Calculated values of minimum direct gap, ionisation energy and electron affinity for 16 films that contain aluminium follow. Method: r2SCAN+D3(BJ), program: VASP. The calculations used structures previously relaxed with PBE.

```
crystal           crystal structure    film  minimum direct gap (eV)  ionisation energy (eV)  electron affinity (eV)
Al2O3(0001)                    R-3c  17.5 Å                     5.58                   6.894                   1.312
AlCuS2(110)                   I-42d   3.8 Å                     3.14                   6.084                   3.104
Al2GaAs2N(100)                 Imm2   3.8 Å                     2.79                   5.921                   3.357
Al2AsP(11-20)                  P3m1   7.9 Å                     2.13                   5.945                   3.813
AlAs(10-10)                wurtzite   7.0 Å                     2.09                   5.662                   3.747
Al3As2P(11-20)                 P3m1   8.0 Å                     1.73                   5.769                   4.223
AlIn2AsP2(11-20)               P3m1  10.4 Å                     1.62                   5.519                   4.130
AlBSbAs(11-20)                  R3m   3.9 Å                     1.59                   5.511                   3.970
AlGaInAs3(11-20)               P3m1   8.3 Å                     1.53                   5.352                   3.871
Al2CS(11-20)                    R3m  10.4 Å                     1.28                   4.901                   3.671
AlGa4Sb5(11-20)                 R3m   8.8 Å                     1.19                   4.819                   3.991
Al4SbAsP2(11-20)                R3m  10.1 Å                     1.09                   5.197                   4.516
Al2TeC(11-20)                   R3m  11.0 Å                     0.92                   4.733                   3.855
AlInSbP(11-20)                 P3m1   6.4 Å                     0.88                   5.129                   4.613
Al2Ga3P5(11-20)                 R3m   5.8 Å                     0.81                   5.780                   5.011
Al3AsP2(100)                  I-4m2   5.9 Å                     0.80                   5.719                   5.097
```

A larger electron affinity tends to go with a smaller minimum direct gap in this set. Compare Al3As2P(11-20) with Al2TeC(11-20): electron affinity 4.223 eV and 3.855 eV, minimum direct gap 1.73 eV and 0.92 eV. Here the larger electron affinity comes with the larger minimum direct gap. Of all entries, Al3AsP2(100) reaches the largest electron affinity (5.097 eV), while Al2O3(0001) has the smallest (1.312 eV).